Let's start with the table. It has 12 point defects in crystals that contain sulfur, and the outward shift of the neighbours, maximum gap near the Fermi level and maximum shift of a host atom for each come from calculations with PBE in GPAW 26.7.0.

```
crystal     crystal structure                                                                         defect  mean outward shift of neighbours (Å)  max. gap near the Fermi level (eV)  max. shift of a host atom (Å)
Mn2AsPS6                    –                                            Mn vacancy, sheet, cell of 29 atoms                                 0.247                               0.241                          0.345
Cd2HgSeS2                P3m1  Se-on-Hg antisite, +1.6% biaxial strain in the (0001) plane, cell of 24 atoms                                 0.080                               0.292                          0.146
Ga2Cu2Se3S                 C2                                                    S vacancy, cell of 31 atoms                                 0.143                               0.440                          0.755
Ge2SeS                      –              Se-on-Ge antisite (next to 1 S and 2 Se), sheet, cell of 32 atoms                                 0.153                               0.472                          0.351
Pt4SeS7                     –                               S vacancy (site 3 of 3), sheet, cell of 35 atoms                                -0.022                               0.793                          0.061
GaS                         –                                      Ga-on-S antisite, sheet, cell of 36 atoms                                 0.209                               0.884                          0.241
Au2S                    Pn-3m                                             Au-on-S antisite, cell of 24 atoms                                 0.252                               1.038                          0.252
WSeS                        –                                             S vacancy, sheet, cell of 35 atoms                                -0.025                               1.219                          0.096
Zn3CdS4                  P3m1                                      S vacancy (site 2 of 4), cell of 31 atoms                                -0.100                               1.451                          0.659
CdS                  wurtzite                                                    S vacancy, cell of 35 atoms                                -0.260                               1.487                          0.620
Al4SiGeS10             Pmn2_1                                      S vacancy (site 5 of 8), cell of 31 atoms                                -0.087                               1.558                          0.495
ZnS                  wurtzite                                                    S vacancy, cell of 35 atoms                                -0.234                               2.182                          0.560
```

The maximum gap near the Fermi level spans from 0.241 eV for the Mn vacancy in Mn2AsPS6 up to 2.182 eV for the S vacancy in ZnS. A crystal with a larger maximum gap near the Fermi level here usually has a smaller outward shift of the neighbours, though it isn't a strict rule. If you compare the Au-on-S antisite in Au2S with the Se-on-Hg antisite in Cd2HgSeS2, it goes against the trend. The Au-on-S antisite in Au2S has the larger maximum gap near the Fermi level (1.038 eV against 0.292 eV), and still its outward shift of the neighbours (0.252 Å) is larger than that of the Se-on-Hg antisite in Cd2HgSeS2 (0.080 Å). For the maximum gap near the Fermi level, the 5 crystals that contain selenium give a mean of 0.643 eV, and all the others a mean of 1.263 eV.